Maximum shift of a host atom and outward shift of the neighbours for point defects in crystals that contain indium

The maximum shift of a host atom and outward shift of the neighbours of 13 point defects in crystals that contain indium in this table come from SevenNet-0 calculations in SevenNet.

| crystal | crystal structure | defect | max. shift of a host atom (Å) | mean outward shift of neighbours (Å) |
|---|---|---|---|---|
| AlGa4InN6 | P3m1 | In-on-Ga antisite (site 3 of 4), cell of 36 atoms | 0.207 | 0.16 |
| In5As3P2 | R3m | As-on-P antisite (site 1 of 2), cell of 30 atoms | 0.074 | 0.07 |
| In | fcc | In vacancy, cell of 26 atoms | 0.040 | -0.04 |
| In3AsP2 | Imm2 | As-on-P antisite, cell of 30 atoms | 0.074 | 0.07 |
| InBiH6 | P4/mmm | H vacancy (next to 2 In), cell of 31 atoms | 0.477 | 0.03 |
| AlInO3 | R32 | In-on-Al antisite, cell of 40 atoms | 0.228 | 0.17 |
| Ga2In3As5 | Cm | Ga vacancy (site 2 of 2), cell of 29 atoms | 0.289 | -0.23 |
| AlGa2InO6 | Cm | O vacancy (site 1 of 6), cell of 29 atoms | 0.717 | -0.17 |
| Ga3InC3 | P-6m2 | Ga vacancy (4-fold site), cell of 27 atoms | 1.132 | 0.88 |
| InSb | zinc blende | Sb-on-In antisite, cell of 32 atoms | 0.056 | 0.06 |
| Al5InAs6 | Cm | Al vacancy (site 4 of 5), cell of 35 atoms | 0.315 | -0.22 |
| ScInCo6N2 | P4/mmm | N vacancy, cell of 39 atoms | 0.191 | -0.02 |
| ScAl2InO6 | P-3m1 | O vacancy (site 1 of 3), cell of 29 atoms | 0.208 | 0.21 |

Of all crystals here, the Ga vacancy in Ga3InC3 has the largest outward shift of the neighbours and the Ga vacancy in Ga2In3As5 the smallest. The maximum shift of a host atom does not follow the outward shift of the neighbours in any clear way here.